## Crystals that contain oxygen: volume per atom and effective electron mass

Below are LAK results for 9 crystals that contain oxygen. The calculations were run in VASP and give the volume per atom and effective electron mass of each crystal.

```
crystal               volume per atom (Å³)  electron mass (mₑ)
KSbO3 (R-3)                          15.43                 0.4
SrZrO3 (R3m)                         14.62                 0.7
Y2O3 (Pbcn)                          14.48                 1.2
KScHf2O6 (Pmm2)                      14.24                 0.9
Ba2TiSnO6 (Amm2)                     13.93                 0.4
Ca2ZrTiO6 (Fm-3m)                    12.89                 0.7
B3AsO6 (C2)                          10.75                 1.1
Li4ZrTiSi2O10 (P4mm)                 10.66                 2.5
TiSiO4 (P-42_1m)                      9.22                 2.5
```

Effective electron mass and volume per atom tend to move in opposite directions. Where the effective electron mass is larger, the volume per atom is usually smaller. Y2O3 and Ca2ZrTiO6 run against this trend. Y2O3 has the larger effective electron mass (1.2 mₑ against 0.7 mₑ). Yet its volume per atom is larger, at 14.48 Å³ against 12.89 Å³. Averaged over the 4 crystals that contain titanium, the volume per atom is 11.68 Å³. Averaged over the rest, it is 13.90 Å³.